# Surface energy, work function and mean nearest-neighbour distance across films with (010) faces

The table lists 14 films with (010) faces with their surface energy, work function and mean nearest-neighbour distance. I calculated all values with PBEsol in the unnamed code.

```json
[
  {"crystal": "TiW7(010)", "crystal structure": "Cmmm", "film": "6.7 Å", "surface energy (J/m²)": 3.47, "work function (eV)": 4.91, "mean nearest-neighbour distance (Å)": 2.6780},
  {"crystal": "NiSb2(010)", "crystal structure": "Pnnm", "film": "15.7 Å", "surface energy (J/m²)": 0.97, "work function (eV)": 4.51, "mean nearest-neighbour distance (Å)": 2.4920},
  {"crystal": "Sc6As2S(010)", "crystal structure": "C2/m", "film": "3.7 Å", "surface energy (J/m²)": 1.40, "work function (eV)": 2.85, "mean nearest-neighbour distance (Å)": 2.5839},
  {"crystal": "CoNiSiGe(010)", "crystal structure": "P2_1/m", "film": "9.7 Å", "surface energy (J/m²)": 2.05, "work function (eV)": 4.67, "mean nearest-neighbour distance (Å)": 2.2519},
  {"crystal": "ZnP2(010)", "crystal structure": "Pna2_1", "film": "5.1 Å", "surface energy (J/m²)": 1.00, "work function (eV)": 4.89, "mean nearest-neighbour distance (Å)": 2.2099},
  {"crystal": "WP2(010)", "crystal structure": "C2/m", "film": "4.7 Å", "surface energy (J/m²)": 2.12, "work function (eV)": 4.97, "mean nearest-neighbour distance (Å)": 2.3823},
  {"crystal": "Ni3Pd2PtSi3(010)", "crystal structure": "Amm2", "film": "21.0 Å", "surface energy (J/m²)": 2.01, "work function (eV)": 4.84, "mean nearest-neighbour distance (Å)": 2.3351},
  {"crystal": "Pt2SiGe(010)", "crystal structure": "P2_1/m", "film": "3.6 Å", "surface energy (J/m²)": 1.14, "work function (eV)": 4.84, "mean nearest-neighbour distance (Å)": 2.4207},
  {"crystal": "HfTa2Nb2C5(010)", "crystal structure": "Imm2", "film": "9.0 Å", "surface energy (J/m²)": 1.75, "work function (eV)": 3.56, "mean nearest-neighbour distance (Å)": 2.1465},
  {"crystal": "NiPt3Si4(010)", "crystal structure": "P2_1/m", "film": "5.3 Å", "surface energy (J/m²)": 1.77, "work function (eV)": 4.77, "mean nearest-neighbour distance (Å)": 2.3149},
  {"crystal": "NiPtSi2(010)", "crystal structure": "Pmc2_1", "film": "5.8 Å", "surface energy (J/m²)": 2.29, "work function (eV)": 4.80, "mean nearest-neighbour distance (Å)": 2.2993},
  {"crystal": "Cd5HgO6(010)", "crystal structure": "C2/m", "film": "15.0 Å", "surface energy (J/m²)": 1.35, "work function (eV)": 4.85, "mean nearest-neighbour distance (Å)": 2.2914},
  {"crystal": "HfTiGe2(010)", "crystal structure": "P2_1/m", "film": "11.4 Å", "surface energy (J/m²)": 1.74, "work function (eV)": 3.78, "mean nearest-neighbour distance (Å)": 2.5776},
  {"crystal": "LaAs2(010)", "crystal structure": "P2_1/c", "film": "10.2 Å", "surface energy (J/m²)": 0.81, "work function (eV)": 3.42, "mean nearest-neighbour distance (Å)": 2.6439}
]
```

Sorting by mean nearest-neighbour distance does not bring the work function into any recognisable order. With mean nearest-neighbour distances of 2.5839 Å and 2.5776 Å, Sc6As2S(010) and HfTiGe2(010) are almost alike. Their work functions, 2.85 eV and 3.78 eV, are not. I find the largest mean nearest-neighbour distance for TiW7(010) (2.6780 Å) and the smallest for HfTa2Nb2C5(010) (2.1465 Å).